A table of crystals of space group R-3m with their density of states near the Fermi level and net spin moment per atom

The table below listed the density of states near the Fermi level and net spin moment per atom of 11 crystals of space group R-3m, all calculated with r2SCAN in the unnamed code. All crystal structures had been relaxed beforehand with PBEsol.

```
crystal	DOS within 0.2 eV of the Fermi level (states/eV per atom)	net moment per atom (μB)
Mn2GaCo4Si	0.381	1.136
In2Co3Te2	0.423	0.538
Mn2GaCo4Ge	0.426	1.152
Mn2GaCo4Sn	0.510	1.198
CoAg	0.522	0.924
CoCu	0.535	0.882
FeCuSe2	0.538	0.793
Mn2GaCo4Pb	0.557	1.230
NiPd	0.580	0.569
Co2Ni2Cu	0.899	1.011
Ni6Pt	1.096	0.676
```

Comparing the columns for density of states near the Fermi level and net spin moment per atom revealed no clear tendency in either direction. The series Mn2GaCo4Si 1.136 μB, Mn2GaCo4Ge 1.152 μB, Mn2GaCo4Sn 1.198 μB, Mn2GaCo4Pb 1.230 μB replaced a single element by the next one down its group, and each replacement raised the net spin moment per atom.